Calculations with PBEsol in FLEUR gave maximum atomic spin moment and density of states near the Fermi level for 12 crystals of space group Pm-3m. The table collects the results. The structures used here come from an earlier relaxation with PBE. No calculation enters the mean atomic mass. It is fixed by the composition.

| crystal | max. spin moment of an atom (μB) | DOS within 0.2 eV of the Fermi level (states/eV per atom) | mean atomic mass (u) |
|---|---|---|---|
| HgRu3C | 0.00 | 1.357 | 103.16 |
| Co3PbC | 0.70 | 0.803 | 79.20 |
| TlCo3N | 0.96 | 0.705 | 79.04 |
| Eu3CdO4 | 6.65 | 0.922 | 79.04 |
| SrEu3O4 | 6.70 | 0.570 | 75.94 |
| Mn3InC | 1.90 | 1.103 | 58.33 |
| Fe3PdN | 2.53 | 0.848 | 57.59 |
| Fe3RhN | 2.51 | 0.941 | 56.89 |
| GaFe3C | 1.11 | 0.871 | 49.85 |
| ZnFe3C | 1.43 | 0.730 | 48.99 |
| Fe3NiN | 2.34 | 1.020 | 48.05 |
| Mn3AlC | 1.28 | 0.775 | 40.76 |

The maximum atomic spin moment ranges from 0.00 μB for HgRu3C to 6.70 μB for SrEu3O4. The maximum atomic spin moment does not follow the mean atomic mass in any clear way here. The crystals Co3PbC and Eu3CdO4 have nearly the same mean atomic mass, 79.20 u and 79.04 u. Their maximum atomic spin moment differs clearly, with 0.70 μB for Co3PbC and 6.65 μB for Eu3CdO4.